Results for crystals of three elements: volume per atom and density

We calculate volume per atom and density for 11 crystals of three elements with r2SCAN+rVV10, running VASP 6.6.1, and list the results below. We take the mean atomic mass from the formula, not from the calculations.

```
crystal   structure  mean atomic mass (u)  volume per atom (Å³)  density (g/cm³)
HfPt3Si4         Pm                 109.5                 15.94             11.4
TaGaC2          R3m                  68.7                 13.41              8.5
Pb3TeSe2       C2/c                 151.2                 30.78              8.2
AgAuS2         C2/m                  92.2                 20.10              7.6
ZnHg4S5         R3m                 102.8                 24.42              7.0
MoAsBr          R3m                  83.6                 20.68              6.7
AgAsSe2        R-3m                  85.2                 21.13              6.7
HfTiSe4        C2/m                  90.4                 23.73              6.3
RbOs2C6       Fd-3m                  59.8                 18.84              5.3
YScN2           R3m                  40.5                 16.30              4.1
B3PN2         P-6m2                  15.2                 11.40              2.2
```

The density is highest for HfPt3Si4 (11.4 g/cm³) and lowest for B3PN2 (2.2 g/cm³). We see a general tendency for a higher mean atomic mass to go with a higher density. Compare ZnHg4S5 with TaGaC2: the mean atomic mass of ZnHg4S5 is higher (102.8 u against 68.7 u), and still its density is lower, at 7.0 g/cm³ against 8.5 g/cm³. The comparison of ZnHg4S5 and TaGaC2 follows from the volumes. The atoms of ZnHg4S5 occupy 24.42 Å³ each, those of TaGaC2 only 13.41 Å³. With density given by mean atomic mass over volume per atom, ZnHg4S5 ends up less dense even though its atoms are heavier.